The table lists 10 crystals that contain antimony with their formation energy, mean nearest-neighbour distance and density. All values were calculated with PBE+D3 in VASP.

| crystal | formation energy (eV/atom) | mean nearest-neighbour distance (Å) | density (g/cm³) |
|---|---|---|---|
| BiSbTe3 (R3m) | -0.1839 | 3.08 | 7.1 |
| InAlSb2 (P-4m2) | -0.1263 | 2.73 | 4.9 |
| In3SbAs2 (I-4m2) | -0.1830 | 2.70 | 5.5 |
| Al2GaInSb4 (R3m) | -0.1316 | 2.69 | 4.9 |
| Cu6SnSb (Pmm2) | 0.0231 | 2.61 | 9.2 |
| AlIn2SbP2 (Imm2) | -0.2245 | 2.54 | 4.5 |
| Ga4In2SbAs5 (P3m1) | -0.2368 | 2.54 | 5.3 |
| AlIn2SbN2 (Imm2) | -0.0390 | 2.17 | 5.9 |
| SbO2 (rutile) | -1.2657 | 2.14 | 6.2 |
| SbO2 (C2/c) | -1.4423 | 2.02 | 6.5 |

The highest density in the table belongs to Cu6SnSb, at 9.2 g/cm³. The lowest belongs to AlIn2SbP2, at 4.5 g/cm³. The mean nearest-neighbour distance and the density show no clear relation in this table. A mean density of 5.2 g/cm³ holds for the 6 crystals that contain indium. The remaining crystals give a mean of 7.2 g/cm³.